This table holds calculated maximum atomic spin moment and gap between filled and empty levels for 13 point defects in crystals that contain tantalum. The calculations used r2SCAN+D3(BJ)-ATM and were run in the unnamed code. All structures had first been relaxed using r2SCAN.

<table>
<tr><th>crystal</th><th>crystal structure</th><th>defect</th><th>max. spin moment of an atom (μB)</th><th>gap between filled and empty levels (eV)</th></tr>
<tr><td>Ba2TaBiO6</td><td>R-3</td><td>Ta-on-Ba antisite, cell of 40 atoms</td><td>0.083</td><td>0.000</td></tr>
<tr><td>YTaO4</td><td>P2/c</td><td>Sn-doped, cell of 24 atoms</td><td>0.284</td><td>0.000</td></tr>
<tr><td>TaNbO5</td><td>P1</td><td>Ti-doped, cell of 42 atoms</td><td>0.099</td><td>0.000</td></tr>
<tr><td>ScTaO4</td><td>P2/c</td><td>Ta-on-Sc antisite, cell of 24 atoms</td><td>0.551</td><td>0.021</td></tr>
<tr><td>TaNbAl2O8</td><td>Pnc2</td><td>Al vacancy (site 2 of 2), cell of 47 atoms</td><td>0.693</td><td>0.244</td></tr>
<tr><td>Ta3NbN4O4</td><td>Cm</td><td>Ta interstitial, cell of 37 atoms</td><td>0.197</td><td>0.255</td></tr>
<tr><td>YScTa2O8</td><td>P2</td><td>12.5% F</td><td>0.132</td><td>0.366</td></tr>
<tr><td>TaAlO4</td><td>Pbcn</td><td>W-doped, cell of 48 atoms</td><td>0.423</td><td>0.369</td></tr>
<tr><td>Ta3N5</td><td>Cmcm</td><td>Ru-doped, cell of 48 atoms</td><td>1.570</td><td>0.579</td></tr>
<tr><td>Y3TaO7</td><td>Cmcm</td><td>Hf-doped, cell of 44 atoms</td><td>0.364</td><td>0.789</td></tr>
<tr><td>LuYTa2O8</td><td>C2</td><td>middle pair of N dopants, cell of 24 atoms</td><td>1.277</td><td>0.972</td></tr>
<tr><td>Ba3SrTa2O9</td><td>P6_3/m</td><td>N-doped, cell of 30 atoms</td><td>0.712</td><td>1.186</td></tr>
<tr><td>MgTa2O6</td><td>P4_2/mnm</td><td>Ru-doped, cell of 36 atoms</td><td>1.766</td><td>1.373</td></tr>
</table>

Crystals with a larger gap between filled and empty levels mostly have a larger maximum atomic spin moment as well. An exception: YScTa2O8 with 12.5% F has a larger gap between filled and empty levels than the Ta-on-Sc antisite in ScTaO4 (0.366 eV against 0.021 eV), yet its maximum atomic spin moment of 0.132 μB is smaller than the 0.551 μB of the Ta-on-Sc antisite in ScTaO4.